## Computed minimum direct gap, volume per atom and lattice parameter c for a set of crystals of space group P-31m

We begin with a table of 6 crystals of space group P-31m and their minimum direct gap, volume per atom and lattice parameter c. The values come from calculations with PBEsol, carried out in SIESTA 5.4.2. The mean atomic mass in the table is not a result of the calculations. It follows directly from the formula.

```
crystal,minimum direct gap (eV),volume per atom (Å³),c (Å),mean atomic mass (u)
Li2SnF6,4.63,11.025,4.57,27.4
Ta2PbO6,3.08,14.443,5.31,73.9
SrSb2O6,2.84,14.824,5.36,47.5
PbAs2O6,2.44,13.123,5.49,50.3
PbSb2O6,2.19,14.954,5.31,60.7
CdAs2O6,1.93,11.388,4.87,39.8
```

Of all the crystals listed, PbSb2O6 has the largest volume per atom, at 14.954 Å³. The smallest volume per atom belongs to Li2SnF6, at 11.025 Å³. If we compare the volume per atom with the mean atomic mass, we see a general tendency for a larger volume per atom to come with a higher mean atomic mass. We should not read too much into this tendency. For SrSb2O6 the volume per atom is 14.824 Å³ and for Ta2PbO6 it is 14.443 Å³, so SrSb2O6 has the larger volume per atom. Its mean atomic mass, however, is lower, at 47.5 u against 73.9 u. The 3 crystals that contain lead have a mean volume per atom of 14.173 Å³, while the others average 12.412 Å³.